## Films that contain magnesium: band gap, mean nearest-neighbour distance and ionisation energy

Unnamed-code calculations at the r2SCAN level were carried out for 14 films that contain magnesium, and the resulting band gap, mean nearest-neighbour distance and ionisation energy are tabulated below.

```
crystal           crystal structure                     film  band gap (eV)  mean nearest-neighbour distance (Å)  ionisation energy (eV)
MgCdS2(11-20)                  P3m1                   10.2 Å           2.86                                2.435                   6.475
MgZn4S5(100)                   Imm2                    3.8 Å           3.50                                2.258                   6.464
MgGeO3(10-11)                   R-3                   12.3 Å           3.19                                1.861                   6.189
Mg5Zn2O7(110)                     –  10 Å, Zn at the surface           1.74                                2.058                   5.901
MgO(11-20)                 wurtzite                   16.5 Å           3.86                                1.949                   5.868
MgZnHgTe3(11-20)               P3m1                   11.2 Å           1.58                                2.694                   5.440
Mg2SbN3(110)                 Cmc2_1                    5.1 Å           1.10                                1.966                   5.360
MgZn2Hg2Te5(100)              I-4m2                    4.5 Å           1.80                                2.652                   5.286
MgFeF4(100)                    Cmmm                   13.3 Å           0.40                                1.966                   4.864
MgSiN2(11-20)                  P3m1                    9.3 Å           2.16                                1.760                   4.820
MgZn2P2(11-20)                    –   8 Å, Zn at the surface           1.34                                2.427                   4.796
Mg2Ge(110)             antifluorite                   13.5 Å           0.66                                2.723                   3.984
MgZn2N2(10-11)                P-3m1                   12.8 Å           0.60                                2.061                   3.860
Mg2Si(311)             antifluorite                   22.9 Å           0.22                                2.665                   3.830
```

The ionisation energy ranges from 3.830 eV for Mg2Si(311) to 6.475 eV for MgCdS2(11-20). Crystals with a higher ionisation energy tend to have a larger band gap as well. Against this trend, the band gap of MgCdS2(11-20) (2.86 eV) is smaller than that of MgO(11-20) (3.86 eV), even though the ionisation energy of MgCdS2(11-20) (6.475 eV) is higher than that of MgO(11-20) (5.868 eV). For the 3 crystals that contain oxygen, the ionisation energy averages 5.986 eV, whereas the remaining crystals average 5.016 eV.